### Table: density of states near the Fermi level and Fermi velocity for crystals of three elements

Runs with PW91 in PySCF give the density of states near the Fermi level and Fermi velocity of 11 crystals of three elements shown below. Structure relaxation precedes these calculations and uses PBE. Unlike the other values, the mean atomic mass follows directly from the formula.

```
crystal            mean atomic mass (u)  DOS within 0.2 eV of the Fermi level (states/eV per atom)  mean Fermi velocity (×10⁵ m/s)
LiNdHg2 (Heusler)                   138                                                      3.994                           1.004
MnFe2Si (Heusler)                    49                                                      0.987                           1.344
LiSmHg2 (Heusler)                   140                                                      3.037                           1.362
Ti2CN (Pmm2)                         30                                                      0.742                           2.301
MnNi2Si (Heusler)                    50                                                      0.647                           4.182
MnCo2Si (Heusler)                    50                                                      0.309                           5.075
NbMoN2 (P-3m1)                       54                                                      0.400                           5.884
Pt2SiGe (P4/mmm)                    123                                                      0.498                           6.508
LiErHg2 (Heusler)                   144                                                      0.597                           6.514
TaWMo2 (Heusler)                    139                                                      0.471                           7.194
Pd2BiSb (P-6m2)                     136                                                      0.480                           7.897
```

Crystals with a higher Fermi velocity tend to have a lower density of states near the Fermi level. Exceptions exist, among them LiErHg2 and MnCo2Si. The Fermi velocity of LiErHg2 is higher (6.514 ×10⁵ m/s versus 5.075 ×10⁵ m/s), while its density of states near the Fermi level is higher (0.597 states/eV per atom versus 0.309 states/eV per atom). The density of states near the Fermi level of MnFe2Si, 0.987 states/eV per atom, differs clearly from that of LiSmHg2, 3.037 states/eV per atom, although their Fermi velocities are close (1.344 ×10⁵ m/s and 1.362 ×10⁵ m/s).